## Band gap, mean nearest-neighbour distance and refractive index of crystals that contain oxygen

The table listed the band gap, mean nearest-neighbour distance and refractive index of 6 crystals that contain oxygen, calculated with PBEsol in VASP. Mean atomic masses were taken from the composition given by each formula and were not part of the calculated results.

| crystal | structure | mean atomic mass (u) | band gap (eV) | mean nearest-neighbour distance (Å) | long-wavelength refractive index |
|---|---|---|---|---|---|
| KNbO3 | Amm2 | 36.00 | 1.916 | 2.078 | 2.4 |
| NaSbO3 | Pnma | 38.55 | 1.452 | 2.052 | 2.1 |
| NaHgAs3O6 | R3 | 49.49 | 1.523 | 1.849 | 2.1 |
| Mg3ZnO4 | Pmmm | 25.29 | 2.901 | 2.104 | 1.9 |
| AgCNO | R3m | 37.47 | 1.698 | 1.486 | 1.9 |
| Ti3GeO8 | P3m1 | 28.69 | 3.521 | 1.776 | 1.7 |

- Crystals with a higher mean atomic mass tended to have a smaller band gap.
- Compared with NaSbO3, NaHgAs3O6 had a higher mean atomic mass, 49.49 u against 38.55 u, but a larger band gap, 1.523 eV against 1.452 eV, contrary to the tendency.
- Ti3GeO8 showed the largest band gap in the table (3.521 eV), while the smallest band gap, 1.452 eV, was found for NaSbO3.